### Films that contain titanium compared by surface energy and electron affinity

For 13 films that contain titanium, surface energy and electron affinity were computed using PBE in VASP 6.6.1, and the results are collected below.

```
crystal          crystal structure    film  surface energy (J/m²)  electron affinity (eV)
MgTiN2(001)                   Pnma   7.1 Å                   1.35                    2.77
ZrTiO4(100)                   C2/m   5.2 Å                   0.84                    3.23
TiBrCl(100)                 P4/nmm   4.6 Å                   0.14                    3.24
TiC(110)               zinc blende  10.0 Å                   1.88                    3.35
CaTi2O5(010)                  Pmmn   5.9 Å                   0.63                    3.51
Ti2SeS(100)                   Imm2   6.7 Å                   1.30                    3.81
ZrHfTi2O8(100)               I-4m2   6.8 Å                   0.65                    4.01
HfTiNi2Sn2(110)             Pmn2_1  11.5 Å                   1.98                    4.06
TiPtSi(110)           half-Heusler   8.3 Å                   2.05                    4.06
TiWO5(100)                  Pmn2_1   3.8 Å                   0.41                    4.28
TiO2(010)                     Pbca   4.6 Å                   0.61                    4.74
HfTiO4(001)                   C2/m  19.5 Å                   1.13                    5.38
TiS2(001)                    Fd-3m   9.8 Å                   0.35                    5.74
```

The electron affinity and the surface energy do not follow each other in any clear way here.